The following table gives calculated values for the density of states near the Fermi level and energy above the bulk of 14 sheets that contain tellurium. The calculations were carried out in VASP 6.6.1 with rev-vdW-DF2.

```
crystal            form  DOS within 0.2 eV of the Fermi level (states/eV per atom)  energy above the bulk (J/m²)
CdSnTeSe       4 layers                                                      0.136                          0.33
GaSbTeSe2  single layer                                                      0.148                          0.34
HfSnTe2S2  single layer                                                      0.152                          0.31
Sn2TeSe2S      2 layers                                                      0.170                          0.31
GePbTeC    single layer                                                      0.236                          0.52
HfTe2          3 layers                                                      0.277                          0.32
GeTe3S         2 layers                                                      0.295                          0.36
ZnSiTe3        2 layers                                                      0.426                          0.42
HfTaTe4        3 layers                                                      0.527                          0.40
CrTe2          2 layers                                                      0.621                          0.57
HfVTe2S2   single layer                                                      0.634                          0.41
Mn2TeSe        3 layers                                                      0.664                          0.42
VTe2           4 layers                                                      0.693                          0.42
NbTeSe         4 layers                                                      1.028                          0.42
```

Among these crystals, the density of states near the Fermi level is highest for NbTeSe and lowest for CdSnTeSe, with values of 1.028 states/eV per atom and 0.136 states/eV per atom respectively. Broadly speaking, the energy above the bulk increases with the density of states near the Fermi level in this set, so that a higher density of states near the Fermi level generally means a higher energy above the bulk.

The tendency does not hold for every pair. Compare HfVTe2S2 and GePbTeC: HfVTe2S2 has the higher density of states near the Fermi level (0.634 states/eV per atom against 0.236 states/eV per atom), while its energy above the bulk is lower (0.41 J/m² against 0.52 J/m²). If we separate the 3 crystals that contain tin from the rest, we find an average density of states near the Fermi level of 0.153 states/eV per atom for this group and 0.504 states/eV per atom for the remaining crystals.